For 9 crystals of three elements, the formation energy and density of states near the Fermi level were calculated with r2SCAN+rVV10 using VASP 6.6.1, and the results are given below. The mean atomic mass requires no calculation beyond the formula itself.

\begin{tabular}{lrrr}
\hline
crystal & formation energy (eV/atom) & DOS within 0.2 eV of the Fermi level (states/eV per atom) & mean atomic mass (u) \\
\hline
Lu2Pd2Sn (P4/mbm) & -0.968 & 0.5 & 136.30 \\
Ga2Pb2Te5 (P-3m1) & -0.274 & 0.2 & 132.43 \\
GeSb2Te4 (R-3m) & 0.025 & 0.3 & 118.08 \\
TaPtSe4 (P2/m) & -0.564 & 0.5 & 115.32 \\
SnTeSe (P-3m1) & -0.127 & 0.4 & 108.43 \\
Cd2TeSe (P4/nmm) & -0.495 & 0.2 & 107.85 \\
Li2AlTl (Heusler) & -0.126 & 0.3 & 61.31 \\
ScCuGe (P-62m) & -0.722 & 0.2 & 60.38 \\
VWSi4 (P4/mmm) & -0.384 & 0.3 & 57.85 \\
\hline
\end{tabular}

Sorting by formation energy gives no clear order in density of states near the Fermi level. The mean formation energy is -0.218 eV/atom among the 4 crystals that contain tellurium and -0.553 eV/atom among the others. Of all entries, GeSb2Te4 has the highest formation energy, 0.025 eV/atom, and Lu2Pd2Sn the lowest, -0.968 eV/atom.